This table lists 13 crystals of three elements with their transverse speed of sound and density. All values were calculated with CHGNet 0.3.0 in the chgnet package.

| crystal | structure | transverse speed of sound (km/s) | density (g/cm³) |
|---|---|---|---|
| ZrGeO4 | Pmn2_1 | 3.7 | 5.484 |
| Cr3NiO6 | R3 | 3.3 | 5.109 |
| ZnGeN2 | P3m1 | 2.7 | 5.737 |
| Sr3TeO6 | R-3 | 2.7 | 5.207 |
| GaInN2 | P3m1 | 2.5 | 6.388 |
| TaVO4 | I-4m2 | 2.4 | 6.445 |
| ZnSiP2 | I-42d | 2.1 | 3.345 |
| ZnCd5O6 | P31m | 1.8 | 6.188 |
| MgBe2As2 | P-3m1 | 1.8 | 3.938 |
| CeRh3B | Pm-3m | 1.5 | 9.992 |
| CoCO3 | R-3c | 1.1 | 4.068 |
| MgHgSe2 | P-4m2 | 1.0 | 5.486 |
| ZnCd3Te4 | P-43m | 0.7 | 5.486 |

At the top end of the density range stands CeRh3B with 9.992 g/cm³. The bottom end is ZnSiP2 with 3.345 g/cm³. In this table, transverse speed of sound and density show no clear relation.